### Table of surface energy and mean nearest-neighbour distance for films with (0001) faces

Below, the surface energy and mean nearest-neighbour distance are listed for 8 films with (0001) faces. These values were obtained from calculations with LDA in GPAW 26.7.0.

```
crystal,crystal structure,film,surface energy (J/m²),mean nearest-neighbour distance (Å)
GeO2(0001),P3_121,5.6 Å,2.021,1.71
Na3Bi(0001),P6_3/mmc,14.4 Å,0.299,3.08
Hf(0001),P6/mmm,7.1 Å,1.990,2.83
In3Ni2(0001),P-3m1,15.7 Å,1.353,2.59
LuOF(0001),R-3m,6.2 Å,1.284,2.21
Bi(0001),R-3m,15.3 Å,0.362,3.04
Te(0001),P3_121,17.9 Å,0.468,3.03
La2O3(0001),P-3m1,5.9 Å,0.925,2.39
```

- A tendency can be seen for the mean nearest-neighbour distance to be smaller where the surface energy is higher.
- This does not hold for Hf(0001) and LuOF(0001). The surface energy of Hf(0001) is higher (1.990 J/m² against 1.284 J/m²), but its mean nearest-neighbour distance is larger, at 2.83 Å against 2.21 Å.
- For GeO2(0001) and Hf(0001), the surface energy is nearly the same, 2.021 J/m² against 1.990 J/m². Their mean nearest-neighbour distances, however, are clearly different, 1.71 Å against 2.83 Å.
- The surface energy is highest for GeO2(0001) (2.021 J/m²) and lowest for Na3Bi(0001) (0.299 J/m²).